Below are 13 crystals that contain phosphorus with their mean nearest-neighbour distance and Young's modulus. The values come from calculations with AM05, run in SIESTA 5.4.2.

| crystal | structure | mean nearest-neighbour distance (Å) | Young's modulus (GPa) |
|---|---|---|---|
| Rb2Au6P2IBr | P3m1 | 2.6110 | 21.25 |
| K4HgAsP | R3m | 2.9459 | 23.29 |
| CsMg4As2P | P4/mmm | 2.8018 | 51.20 |
| In4Sb3P | P-43m | 2.7058 | 58.07 |
| InP | wurtzite | 2.5618 | 82.62 |
| InP | zinc blende | 2.5639 | 83.68 |
| GaIn3P4 | P-43m | 2.4604 | 91.60 |
| Ta2SbPS2 | Cm | 2.4911 | 106.21 |
| NbP | P6_3/mmc | 2.4312 | 115.38 |
| AlP | zinc blende | 2.3788 | 116.83 |
| Y2PS | P4/mmm | 2.7651 | 161.82 |
| GaBP2 | P-4m2 | 2.1139 | 203.46 |
| AlB3P4 | P-43m | 2.0602 | 244.53 |

The mean nearest-neighbour distance and the Young's modulus tend to move in opposite directions. A larger mean nearest-neighbour distance mostly goes with a lower Young's modulus. The tendency does not hold for Y2PS and InP (wurtzite). The mean nearest-neighbour distance of Y2PS is larger (2.7651 Å, against 2.5618 Å for InP (wurtzite)). Its Young's modulus is higher (161.82 GPa, against 82.62 GPa). These calculations do not show whether all of these crystals can be made. Some exist only on paper.